The table lists the transverse speed of sound, density, shear modulus and minimum optical phonon frequency of 12 crystals that contain gallium, calculated with PET-MAD-S 1.6 in UPET.

| crystal | structure | transverse speed of sound (km/s) | density (g/cm³) | shear modulus (GPa) | min. optical phonon at Γ (cm⁻¹) |
|---|---|---|---|---|---|
| YAlGa2N4 | R3m | 4.21 | 6.2 | 111 | 95 |
| ScAl2GaS6 | R3 | 3.48 | 3.2 | 39 | 100 |
| GaInP2 | P3m1 | 2.93 | 4.5 | 38 | 66 |
| Ga5SbAs2P2 | Imm2 | 2.90 | 5.0 | 42 | 57 |
| Ga8Sb2As3P3 | Pm | 2.87 | 5.0 | 41 | 49 |
| Zr10AlGaSb6 | P-31m | 2.79 | 7.5 | 59 | 69 |
| GaInAsN | Cm | 2.58 | 6.0 | 40 | 50 |
| Mg2GaAgS4 | I-42m | 2.47 | 3.3 | 20 | 60 |
| Ga5Sb4As | I-4m2 | 2.43 | 5.5 | 32 | 50 |
| GaIn4As2N3 | R3m | 2.13 | 6.3 | 28 | 27 |
| Ga2InBi2P | P3m1 | 1.82 | 6.5 | 22 | 30 |
| GaAgTeSe | P3m1 | 1.41 | 5.6 | 11 | 35 |

Among the crystals listed, YAlGa2N4 has the highest shear modulus (111 GPa) and GaAgTeSe the lowest (11 GPa). In general, the shear modulus is higher where the transverse speed of sound is higher, although the trend is not strict.

ScAl2GaS6 and Zr10AlGaSb6 run against this tendency. The transverse speed of sound of ScAl2GaS6 is higher (3.48 km/s against 2.79 km/s), yet its shear modulus is lower (39 GPa against 59 GPa). For the 3 crystals that contain aluminium, the shear modulus averages 70 GPa. The remaining crystals average 30 GPa.